# Table of band gap, elastic constant C11 and elastic constant C44 for crystals that contain bromine

The table below lists band gap, elastic constant C11 and elastic constant C44 for 9 crystals that contain bromine, calculated with PBEsol in VASP.

```json
[
  {"crystal": "LuBrO", "structure": "P4/nmm", "band gap (eV)": 4.28, "C11 (GPa)": 158, "C44 (GPa)": 8.20},
  {"crystal": "YBr3", "structure": "ReO3 type", "band gap (eV)": 3.02, "C11 (GPa)": 85, "C44 (GPa)": 6.73},
  {"crystal": "CaBr2", "structure": "fluorite", "band gap (eV)": 3.69, "C11 (GPa)": 81, "C44 (GPa)": 3.50},
  {"crystal": "SrHBr", "structure": "P4/nmm", "band gap (eV)": 3.45, "C11 (GPa)": 74, "C44 (GPa)": 26.72},
  {"crystal": "Ba2CuBrO2", "structure": "R-3m", "band gap (eV)": 2.23, "C11 (GPa)": 72, "C44 (GPa)": 13.96},
  {"crystal": "Mg2PBr", "structure": "P-6m2", "band gap (eV)": 0.78, "C11 (GPa)": 57, "C44 (GPa)": 23.09},
  {"crystal": "CsHgBr3", "structure": "cubic perovskite", "band gap (eV)": 0.00, "C11 (GPa)": 48, "C44 (GPa)": 7.90},
  {"crystal": "Tl2BrCl", "structure": "R-3m", "band gap (eV)": 1.94, "C11 (GPa)": 32, "C44 (GPa)": 14.82},
  {"crystal": "LiBiBr6", "structure": "R-3", "band gap (eV)": 0.00, "C11 (GPa)": 19, "C44 (GPa)": 1.26}
]
```

In most pairs of crystals, the one with the larger band gap also has the higher elastic constant C11. Compare CaBr2 and YBr3: CaBr2 has the larger band gap (3.69 eV, 3.02 eV), yet its elastic constant C11 of 81 GPa is lower than that of YBr3, 85 GPa.

Band gaps calculated with PBEsol are usually smaller than measured ones.